For 6 crystals with the fcc structure, the table gives the elastic constant C44 and Fermi velocity as calculated with rev-vdW-DF2 in VASP 6.6.1.

```
crystal	C44 (GPa)	mean Fermi velocity (×10⁵ m/s)
Ru	248.1	6.8
Cu	80.8	11.1
Ti	55.7	3.5
Ag	47.4	14.1
Au	31.3	13.3
Ni	131.8	2.8
```

As a rule, where the Fermi velocity is higher, the elastic constant C44 is lower. One departure is seen for Ru, whose Fermi velocity of 6.8 ×10⁵ m/s is higher than the 3.5 ×10⁵ m/s of Ti, while its elastic constant C44 of 248.1 GPa is higher than the 55.7 GPa of Ti. For elastic constant C44, the values run between 31.3 GPa for Au and 248.1 GPa for Ru.